The following table reports calculated shear modulus, elastic constant C11 and Grüneisen parameter for 8 crystals that contain sulfur. The calculations were made with r2SCAN, and VASP was used throughout.

| crystal | structure | shear modulus (GPa) | C11 (GPa) | Grüneisen parameter at 300 K |
|---|---|---|---|---|
| IrSbS | P2_13 | 97.3 | 317.2 | 1.465 |
| Cu2HgSiS4 | I-42m | 30.8 | 109.6 | 1.194 |
| TiS2 | Fd-3m | 34.0 | 86.9 | 1.389 |
| HfS2 | Fd-3m | 33.3 | 81.4 | 0.810 |
| ZrS2 | Fd-3m | 30.1 | 72.6 | 0.845 |
| Mg2TeS | I-42d | 17.2 | 61.1 | 0.563 |
| SiS2 | I-42d | 22.1 | 59.8 | 0.512 |
| HgS | P3_221 | 11.2 | 29.3 | 0.779 |

The largest Grüneisen parameter in the table belongs to IrSbS (1.465). The smallest is that of SiS2 (0.512). Taken as a whole, the table shows a higher elastic constant C11 for crystals whose Grüneisen parameter is larger.

The tendency does not hold for TiS2 and Cu2HgSiS4. With a Grüneisen parameter of 1.389, TiS2 lies above Cu2HgSiS4 at 1.194, yet the elastic constant C11 of TiS2 is lower, with 86.9 GPa against 109.6 GPa. In the series TiS2 1.389, ZrS2 0.845, HfS2 0.810, only one element changes, descending one group of the periodic table, and the Grüneisen parameter decreases at each step.